For 9 crystals of space group P3m1 that contain sulfur, the mean nearest-neighbour distance and elastic constant C44 given here come from PBE+D3(BJ) calculations run in the unnamed plane-wave code.

```
crystal,mean nearest-neighbour distance (Å),C44 (GPa)
W2Mo2TeSe6S,2.53,22.76
ReSeS,2.45,22.15
NbWSeS3,2.46,13.76
Hf2Se3S,2.63,13.41
CeSO,2.46,10.31
Ga4Se3S,2.44,9.13
In4Se3S,2.63,8.80
Al4Se3S,2.42,8.48
Nb2SeS3,2.49,3.59
```

Sorting by mean nearest-neighbour distance does not bring the elastic constants C44 into any clear order. In Al4Se3S 8.48 GPa, Ga4Se3S 9.13 GPa, In4Se3S 8.80 GPa, one element moves down its group, and the elastic constant C44 rises at some steps and falls at others.